## Worked example: defect formation energy and maximum shift of a host atom of point defects in crystals that contain iridium

Consider 9 point defects in crystals that contain iridium. For each of them, defect formation energy and maximum shift of a host atom were calculated with PBEsol, using Quantum ESPRESSO, and the results are collected in the table.

```
crystal   crystal structure                                                                        defect  defect formation energy (eV)  max. shift of a host atom (Å)
AlIr              CsCl type                                           Ir-on-Al antisite, cell of 32 atoms                           5.7                          0.050
Al4Co3Ir             P4/mmm                                           Co-on-Ir antisite, cell of 32 atoms                           0.7                          0.052
LaIrSi3                I4mm                                    Si vacancy (4-fold site), cell of 24 atoms                           2.5                          0.067
CaHfZnIr              F-43m                                           Ir-on-Zn antisite, cell of 32 atoms                          -1.1                          0.099
TiAlIrRu               Cmm2  Ir-on-Ti antisite, +3.6% biaxial strain in the (110) plane, cell of 32 atoms                           2.4                          0.147
ScIr2           cubic Laves                                           Ir-on-Sc antisite, cell of 24 atoms                           1.5                          0.170
Al5Cu4Ir               P4/m                                    Al vacancy (8-fold site), cell of 29 atoms                           0.8                          0.223
Ir                      fcc                                              O interstitial, cell of 28 atoms                           3.2                          0.234
BaIr2P2              I4/mmm                                            Ir-on-P antisite, cell of 25 atoms                           1.6                          0.405
```

Of all entries, the Ir-on-P antisite in BaIr2P2 shows the largest maximum shift of a host atom (0.405 Å), while the Ir-on-Al antisite in AlIr shows the smallest (0.050 Å). Plotted against each other, maximum shift of a host atom and defect formation energy would show no clear trend in this table. Defect energies are given for neutral defects, with atoms exchanged with the pure elements.